## Films that contain cobalt: density of states near the Fermi level, mean nearest-neighbour distance, net spin moment per atom and work function

The table lists the density of states near the Fermi level, mean nearest-neighbour distance, net spin moment per atom and work function of 11 films that contain cobalt. All values were calculated with PBE in the unnamed plane-wave code.

| crystal | crystal structure | film | DOS within 0.2 eV of the Fermi level (states/eV per atom) | mean nearest-neighbour distance (Å) | net moment per atom (μB) | work function (eV) |
|---|---|---|---|---|---|---|
| Co2Si(100) | Pnma | 4.9 Å | 1.18 | 2.30 | 0.69 | 4.604 |
| Al6CoIr5(010) | Cmmm | 19.1 Å | 0.27 | 2.54 | 0.03 | 4.970 |
| CoPd(100) | C2/m | 17.4 Å | 1.22 | 2.52 | 1.12 | 4.880 |
| Fe3CoNiPt(010) | Amm2 | 7.4 Å | 1.08 | 2.49 | 1.88 | 4.665 |
| Co2NiPt3(11-20) | – | 8 Å, Ni at the surface | 1.37 | 2.57 | 0.97 | 4.890 |
| MnFe2Co(010) | Imm2 | 6.0 Å | 1.29 | 2.42 | 2.47 | 4.717 |
| CoCu(11-20) | WC type | 7.5 Å | 1.07 | 2.40 | 0.86 | 4.431 |
| Al6Co5Ni5Cu4(110) | – | 10 Å, Cu at the surface | 0.72 | 2.44 | 0.16 | 4.800 |
| CoW(11-20) | WC type | 5.4 Å | 1.14 | 2.47 | 0.32 | 4.251 |
| FeCo3B2(110) | Fmm2 | 7.3 Å | 0.91 | 2.03 | 0.93 | 4.570 |
| Co3Mo(10-10) | P6_3/mmc | 13.3 Å | 0.83 | 2.47 | 0.35 | 4.600 |

The work function was largest for Al6CoIr5(010) and smallest for CoW(11-20), with values of 4.970 eV and 4.251 eV. A larger work function tended to go with a larger mean nearest-neighbour distance in this table. Not every pair followed it. Co2Si(100) had a larger work function than CoW(11-20) (4.604 eV against 4.251 eV), but a mean nearest-neighbour distance of 2.30 Å, which was smaller than the 2.47 Å of CoW(11-20).